# Films that contain boron and their calculated mean nearest-neighbour distance, ionisation energy and surface energy

This table contains the mean nearest-neighbour distance, ionisation energy and surface energy of 9 films that contain boron. All values were obtained from calculations with LDA in VASP.

```
crystal	crystal structure	film	mean nearest-neighbour distance (Å)	ionisation energy (eV)	surface energy (J/m²)
Al3BAs4(11-20)	R3m	3.8 Å	2.23	5.606	0.625
BN(110)	zinc blende	16.7 Å	1.53	6.951	3.483
B3PN2(100)	Imm2	6.9 Å	1.59	6.083	1.448
B3SbAs2(100)	Imm2	3.5 Å	2.00	5.383	1.261
B2PN(11-20)	R3m	7.2 Å	1.62	5.178	0.872
InBAs2(11-20)	R3m	5.7 Å	2.13	4.494	0.277
BP(110)	zinc blende	7.9 Å	1.91	5.825	2.376
B3SbAsP(11-20)	P3m1	6.8 Å	2.00	5.300	1.515
GaBP2(11-20)	R3m	7.0 Å	2.02	5.568	0.896
```

Of the crystals in the table, BN(110) has the highest ionisation energy (6.951 eV) and InBAs2(11-20) the lowest (4.494 eV). Crystals with a higher surface energy tend to have a higher ionisation energy as well, although the relation is not strict. B3SbAsP(11-20) departs from this tendency: its surface energy is higher than that of Al3BAs4(11-20) (1.515 J/m² against 0.625 J/m²), yet its ionisation energy is lower (5.300 eV against 5.606 eV).